The calculations used r2SCAN as implemented in VASP. They were carried out for 8 films with (11-20) faces. The table gives the resulting electron affinity and ionisation energy.

| crystal | crystal structure | film | electron affinity (eV) | ionisation energy (eV) |
|---|---|---|---|---|
| Si(11-20) | R-3 | 16.4 Å, H-capped | 4.0 | 4.5 |
| ZnCdSeS(11-20) | R3m | 6.0 Å | 3.8 | 6.1 |
| ZnSe(11-20) | wurtzite | 8.1 Å | 3.4 | 6.1 |
| Ge3Sn(11-20) | R3m | 6.3 Å, H-capped | 3.4 | 4.7 |
| CaZrNi2Sb2(11-20) | R3m | 4.3 Å | 3.0 | 3.6 |
| LiTaO2(11-20) | P6_3/mmc | 5.8 Å | 3.0 | 3.0 |
| SrCaCu2P2(11-20) | P-3m1 | 8.0 Å | 2.5 | 3.4 |
| Cs4CdAsP(11-20) | R3m | 6.2 Å | 0.9 | 1.6 |

Si(11-20) has the largest electron affinity of the table, 4.0 eV. Cs4CdAsP(11-20) has the smallest, 0.9 eV. Crystals with a larger electron affinity mostly have a higher ionisation energy as well. Si(11-20) and ZnSe(11-20) go against this tendency. Si(11-20) has the larger electron affinity, 4.0 eV against 3.4 eV. Yet its ionisation energy is lower, 4.5 eV against 6.1 eV.